Computed outward shift of the neighbours, maximum shift of a host atom and defect formation energy of selected point defects in crystals that contain calcium

Listed below are the outward shift of the neighbours, maximum shift of a host atom and defect formation energy of 17 point defects in crystals that contain calcium. All values were calculated at the PBEsol level, with the unnamed plane-wave code used throughout.

| crystal | crystal structure | defect | mean outward shift of neighbours (Å) | max. shift of a host atom (Å) | defect formation energy (eV) |
|---|---|---|---|---|---|
| CaCuO2 | P4/mmm | Ca-on-Cu antisite, cell of 32 atoms | 0.1 | 0.2 | -2.797 |
| Ca2AgAuSb4 | P-4m2 | Ca-on-Sb antisite (site 1 of 3), cell of 32 atoms | -0.3 | 0.3 | -0.401 |
| CaAu2Ge2 | I4/mmm | Ca-on-Au antisite, cell of 25 atoms | 0.2 | 0.2 | -0.209 |
| Ca2Al3As3 | P4mm | Al vacancy (10-fold site), cell of 31 atoms | 0.1 | 0.5 | 0.662 |
| CaAl2Ni3 | P6/mmm | Al-on-Ni antisite, cell of 36 atoms | 0.0 | 0.1 | 0.670 |
| CaB3C3 | R3m | B vacancy, cell of 27 atoms | 0.0 | 0.9 | 1.130 |
| Ca3Ag3As2P | P-6 | As-on-Ag antisite, cell of 27 atoms | 0.0 | 0.2 | 1.467 |
| Ba2CaNb4PbO12 | I4/mmm | Nb vacancy, cell of 39 atoms | 0.1 | 0.6 | 1.519 |
| CaNbPd6 | P4/mmm | Pd vacancy (next to 2 Ca, 2 Nb and 8 Pd), cell of 31 atoms | 0.0 | 0.2 | 1.968 |
| CaZnO2 | P3m1 | Zn-on-Ca antisite (site 1 of 3), cell of 36 atoms | -0.2 | 0.3 | 2.583 |
| Ca2Ge | antifluorite | Ge vacancy, cell of 47 atoms | 0.1 | 0.1 | 2.682 |
| CaAl8Au4Si | P4mm | Au vacancy (site 3 of 4), cell of 27 atoms | -0.1 | 0.1 | 2.936 |
| CaC2 | I4/mmm | C vacancy, cell of 47 atoms | -0.3 | 0.3 | 3.010 |
| SrCaCu2P2 | P-3m1 | Ca vacancy, cell of 23 atoms | 0.0 | 0.1 | 3.660 |
| CaSeO4 | I4_1/a | Se vacancy, cell of 23 atoms | -0.3 | 1.2 | 6.289 |
| RbCaF3 | cubic perovskite | F vacancy, cell of 39 atoms | 0.0 | 0.1 | 6.381 |
| CaGa2O4 | spinel | Ga vacancy, cell of 27 atoms | 0.3 | 0.3 | 8.958 |

The highest defect formation energy in the table is found for the Ga vacancy in CaGa2O4 (8.958 eV), and the lowest for the Ca-on-Cu antisite in CaCuO2 (-2.797 eV). From the values obtained, no clear connection between the defect formation energy and the outward shift of the neighbours is found.

All defects are neutral. Their energies are given for atoms exchanged with the pure elements.